I calculated the lattice parameter c and volume per atom of 7 crystals of space group I4/mcm that contain aluminium with r2SCAN in GPAW, and the table below lists the results.

| crystal | c (Å) | volume per atom (Å³) |
|---|---|---|
| Al2Pt | 5.2781 | 16.1 |
| AlGaSe2 | 6.1944 | 23.6 |
| Al2Cu | 4.8221 | 14.5 |
| AlGaS2 | 5.9168 | 21.0 |
| Zr2Al | 5.4207 | 21.0 |
| AlGaTe2 | 6.7117 | 28.7 |
| AlTlTe2 | 6.8437 | 31.9 |

I get the smallest volume per atom for Al2Cu (14.5 Å³) and the largest volume per atom for AlTlTe2 (31.9 Å³). As a rough rule, a larger volume per atom comes with a larger lattice parameter c in these crystals.